Computed maximum shift of a host atom and outward shift of the neighbours of point defects in crystals that contain zinc

For 12 point defects in crystals that contain zinc, the maximum shift of a host atom and outward shift of the neighbours given here were computed at the r2SCAN+D4 level using the unnamed plane-wave code.

```
crystal	crystal structure	defect	max. shift of a host atom (Å)	mean outward shift of neighbours (Å)
Zn3HgS4	P-4m2	Hg vacancy, +1.2% biaxial strain in the (001) plane, cell of 31 atoms	0.192	-0.191
MgZn2As2P4	P-42m	As-on-Mg antisite, cell of 36 atoms	0.263	0.003
Zn2CdTe3	P3m1	Zn-on-Cd antisite, cell of 24 atoms	0.175	-0.136
Zn3Cd2SeS4	R3m	Zn vacancy (next to 4 S), cell of 39 atoms	0.082	0.040
Ca3Zn2Cu2P4	P-3m1	P vacancy (3-fold site), cell of 32 atoms	0.045	0.019
KZn2BBr2O3	R32	B vacancy, cell of 35 atoms	0.107	0.021
Zn3Ga2Se6	R3	Zn vacancy, cell of 43 atoms	1.045	-0.388
ZnO	zinc blende	Zn vacancy, cell of 31 atoms	0.171	0.171
Mg3Zn2O5	R-3m	Mg-on-Zn antisite, cell of 40 atoms	0.024	-0.021
Mg3ZnO4	Cmmm	Zn vacancy, cell of 31 atoms	0.116	0.109
ZnCd5Se3S3	P3m1	Se vacancy (site 2 of 3), cell of 47 atoms	0.789	-0.487
Zn4SeS3	P-43m	Se vacancy, cell of 31 atoms	0.392	-0.392
```

The maximum shift of a host atom is largest for the Zn vacancy in Zn3Ga2Se6 and smallest for the Mg-on-Zn antisite in Mg3Zn2O5, with values of 1.045 Å and 0.024 Å respectively. A larger maximum shift of a host atom usually goes with a smaller outward shift of the neighbours in this table. A case that does not fit is the comparison of the Zn vacancy in ZnO (maximum shift of a host atom 0.171 Å, outward shift of the neighbours 0.171 Å) with the Mg-on-Zn antisite in Mg3Zn2O5 (maximum shift of a host atom 0.024 Å, outward shift of the neighbours −0.021 Å), where the larger maximum shift of a host atom is accompanied by a larger outward shift of the neighbours. The 4 crystals that contain selenium have a mean maximum shift of a host atom of 0.577 Å, compared with 0.137 Å for the others.